## Films with (11-20) faces that contain tin: ionisation energy, electron affinity and band gap

Below are 9 films with (11-20) faces that contain tin with their ionisation energy, electron affinity and band gap. The values come from WC calculations in SIESTA 5.4.2. The crystal structures had previously been relaxed with PBEsol.

| crystal | crystal structure | film | ionisation energy (eV) | electron affinity (eV) | band gap (eV) |
|---|---|---|---|---|---|
| Si3Sn(11-20) | R3m | 4.0 Å, H-capped | 4.996 | 2.98 | 2.018 |
| SiGe2Sn(11-20) | P3m1 | 6.2 Å, H-capped | 4.948 | 3.02 | 1.924 |
| CdSnP2(11-20) | P3m1 | 4.1 Å | 5.536 | 3.99 | 1.544 |
| Si2Ge3Sn(11-20) | P3m1 | 6.1 Å, H-capped | 4.660 | 3.13 | 1.527 |
| CdSnTe2(11-20) | R-3m | 4.4 Å | 4.861 | 4.03 | 0.832 |
| Ge2Sn(11-20) | P3m1 | 8.5 Å, H-capped | 4.401 | 3.57 | 0.830 |
| SnPb4TeSe4(11-20) | R3m | 8.7 Å | 4.571 | 3.74 | 0.828 |
| SnGeSiC(11-20) | R3m | 3.7 Å | 4.846 | 4.02 | 0.823 |
| GeSn2Te2Se(11-20) | P3m1 | 8.5 Å | 4.608 | 4.01 | 0.603 |

On the whole, the band gap is smaller where the electron affinity is larger. The tendency does not hold for CdSnP2(11-20) and Ge2Sn(11-20). Although CdSnP2(11-20) has the larger electron affinity of the two (3.99 eV, 3.57 eV), its band gap of 1.544 eV is larger than the 0.830 eV of Ge2Sn(11-20). Likewise, CdSnTe2(11-20) and SnPb4TeSe4(11-20) do not follow the pattern. CdSnTe2(11-20) has the larger electron affinity, 4.03 eV against 3.74 eV. Its band gap, however, is larger than the one obtained for SnPb4TeSe4(11-20): 0.832 eV compared with 0.828 eV. At 4.03 eV, the electron affinity of CdSnTe2(11-20) is the largest in the table. That of Si3Sn(11-20), 2.98 eV, is the smallest. The 4 crystals that contain silicon have a mean electron affinity of 3.29 eV. The others average 3.87 eV. Compare CdSnP2(11-20) and CdSnTe2(11-20): the electron affinity is 3.99 eV and 4.03 eV, practically the same, but the band gap is 1.544 eV and 0.832 eV.